For 15 films with (110) faces, the work function and density of states near the Fermi level were computed with revPBE using SIESTA 5.4.2, and the results are collected in the following table. These calculations start from structures relaxed with a different method, PBE.

| crystal | crystal structure | film | work function (eV) | DOS within 0.2 eV of the Fermi level (states/eV per atom) |
|---|---|---|---|---|
| AlGa2Co3(110) | – | 12 Å, Al at the surface | 4.61 | 0.61 |
| NiPtSiGe(110) | P4mm | 7.1 Å | 4.57 | 0.35 |
| GaCo(110) | – | 12 Å, Ga at the surface | 4.54 | 0.61 |
| TaIrSi2(110) | Pmn2_1 | 10.0 Å | 4.54 | 0.46 |
| Al2NiRh(110) | P4/mmm | 4.2 Å | 4.53 | 0.58 |
| Fe2CoNi(110) | P4/mmm | 6.2 Å | 4.46 | 0.82 |
| NiSi2(110) | fluorite | 7.7 Å | 4.42 | 0.26 |
| FeCo(110) | CsCl type | 8.0 Å | 4.42 | 0.62 |
| CrFeCoSi(110) | F-43m | 4.0 Å | 4.36 | 1.03 |
| TiGa2Co3(110) | – | 12 Å, Ti at the surface | 4.08 | 0.84 |
| LaB5P(110) | P4mm | 5.9 Å | 3.87 | 0.35 |
| ZnCu4(110) | I4/m | 12.3 Å | 3.81 | 0.31 |
| HfGa2Co3(110) | – | 12 Å, Hf at the surface | 3.64 | 0.64 |
| Ba2CaOsO6(110) | Fm-3m | 11.9 Å | 3.11 | 0.30 |
| HfTi2CN2(110) | I4/mmm | 6.6 Å | 2.71 | 0.29 |

The work functions and densities of states near the Fermi level in the table show no consistent connection. The lowest density of states near the Fermi level was calculated for NiSi2(110), 0.26 states/eV per atom, whereas CrFeCoSi(110) reaches the highest density of states near the Fermi level in the set, 1.03 states/eV per atom.